The formation energy and density of 13 crystals of space group P-42m were calculated with r2SCAN, using the unnamed plane-wave code, and are collected in the table.

| crystal | formation energy (eV/atom) | density (g/cm³) |
|---|---|---|
| InAuO | -0.231 | 9.07 |
| NaLuRhSb | -0.495 | 8.47 |
| HfSn3O8 | -2.210 | 8.10 |
| HfNb3O8 | -2.867 | 7.48 |
| HfGe3O8 | -2.107 | 7.19 |
| Ta2SiGe4Pb | 0.646 | 7.11 |
| InAgO | -0.295 | 6.56 |
| InCuO | -0.456 | 6.29 |
| LiTaCu2Te4 | -0.482 | 5.87 |
| Ga5InAs2N8 | -0.004 | 5.85 |
| YAl2InN4 | -1.100 | 4.87 |
| Zn2CdSb2P4 | 0.174 | 4.61 |
| Na2CuAgI4 | -0.920 | 4.06 |

The density ranges from 4.06 g/cm³ for Na2CuAgI4 to 9.07 g/cm³ for InAuO. No clear relation between density and formation energy is apparent in this table.